## Change in volume per atom and distance to the site's neighbours of point defects in crystals that contain lithium, calculated values

I calculated the change in volume per atom and distance to the site's neighbours of 9 point defects in crystals that contain lithium with PBE in GPAW. The results are in the table.

```
crystal,crystal structure,defect,change in volume (%),mean distance to neighbours (Å)
LiAuSn,P6_3/mmc,25% Cd,3.501,3.1532
Li3Sb,Fm-3m,8.33% Pb,8.680,2.9359
LiGa2Pd,Heusler,"Pb-doped, cell of 32 atoms",3.034,2.8196
LiGaS2,R3m,"Pb-doped, cell of 28 atoms",7.864,2.7814
LiBr,rock salt,3.7% Mn,0.528,2.7612
Li6NiCl8,Fm-3m,16.7% Zn,17.593,2.6783
Li3P,P6_3/mmc,"Si-doped, cell of 24 atoms",2.222,2.6747
Li4SeS,R-3m,14.3% As,1.611,2.6169
LiGeB4,Pmmm,"In-doped, cell of 24 atoms",3.552,2.6124
```

Across these crystals, the change in volume per atom says little about the distance to the site's neighbours. The distance to the site's neighbours is largest for LiAuSn with 25% Cd (3.1532 Å) and smallest for In-doped LiGeB4 (2.6124 Å).